### Values of lattice parameter a and shear modulus obtained for crystals of space group Pnma that contain silicon

The following table contains the lattice parameter a and shear modulus of 6 crystals of space group Pnma that contain silicon. These values were obtained by calculation with PET-MAD-S 1.6, run in UPET 0.3.1.

\begin{tabular}{lrr}
\hline
crystal & a (Å) & shear modulus (GPa) \\
\hline
SrSi2 & 8.483 & 23.79 \\
ZrPtSi & 6.610 & 81.49 \\
TiPtSi & 6.348 & 83.51 \\
HfPtSi & 6.557 & 84.83 \\
TiSi & 6.614 & 94.81 \\
HfTaSi & 6.971 & 100.78 \\
\hline
\end{tabular}

The shear modulus ranged from 23.79 GPa for SrSi2 to 100.78 GPa for HfTaSi. No clear relation between the lattice parameter a and the shear modulus was apparent in this table. The series TiPtSi 83.51 GPa, ZrPtSi 81.49 GPa, HfPtSi 84.83 GPa differed only in one element, taken from successive rows of the same group, yet the shear modulus went up at some steps and down at others.